# Calculated values of volume per atom and density for elemental crystals

All values in the table below are results of calculations with PBE in VASP 6.6.1. They give the volume per atom and density of 16 elemental crystals.

```
crystal        volume per atom (Å³)  density (g/cm³)
C (I-4m2)                      6.50              3.1
Cs (P1)                      118.16              1.9
Ge (P2_13)                    19.97              6.0
Se (diamond)                  31.82              4.1
K (Immm)                      73.72              0.9
Ir (I4_1/amd)                 16.23             19.7
O (C2/m)                      12.54              2.1
Si (Pccn)                     18.59              2.5
Yb (Pm-3m)                    39.84              7.2
Ca (P4/mmm)                   42.83              1.6
Br (bcc)                      26.70              5.0
Te (Pm-3n)                    29.13              7.3
F (I4_1/amd)                   5.49              5.7
B (P-4m2)                      9.45              1.9
Br (Pm-3n)                    26.50              5.0
P (Pmmn)                      18.85              2.7
```

For the crystals in the table, the volume per atom does not follow the density in any evident way. The relation used here is density = mean atomic mass / volume per atom. A mass in u divided by a volume in Å³ yields g/cm³ after multiplication by 1.6605. The densities obtained with PBE are usually slightly too low, since the volumes it gives are slightly larger than measured.